# Calculated distance to the site's neighbours, maximum atomic spin moment and maximum gap near the Fermi level of point defects in crystals that contain cadmium

This table covers 7 point defects in crystals that contain cadmium. For each, it gives the distance to the site's neighbours, maximum atomic spin moment and maximum gap near the Fermi level. We calculated them with PBEsol in VASP.

```
crystal    crystal structure                      defect  mean distance to neighbours (Å)  max. spin moment of an atom (μB)  max. gap near the Fermi level (eV)
MgCdTe2                P-4m2                    12.5% In                            2.949                             0.193                               1.098
CdSi2SnO7                 C2  Bi-doped, cell of 33 atoms                            2.105                             0.208                               1.422
MgZnCd2O4                 Pm                    6.25% As                            2.514                             0.289                               0.369
Mg2CdSe2S             Cmc2_1                      25% As                            2.608                             0.292                               1.091
MgCdSn2O6                 R3  Au-doped, cell of 40 atoms                            2.297                             0.505                               0.922
CdTe             zinc blende                    12.5% Nb                            2.734                             1.671                               0.600
MgZnCd2S4               P3m1  Fe-doped, cell of 32 atoms                            2.350                             3.273                               0.862
```

Of all crystals here, MgCdTe2 with 12.5% In has the largest distance to the site's neighbours, with 2.949 Å. At the other end is Bi-doped CdSi2SnO7, with 2.105 Å. We find no clear link between the distance to the site's neighbours and the maximum gap near the Fermi level here. The mean distance to the site's neighbours is 2.305 Å for the 3 crystals that contain oxygen. It is 2.660 Å for the remaining ones.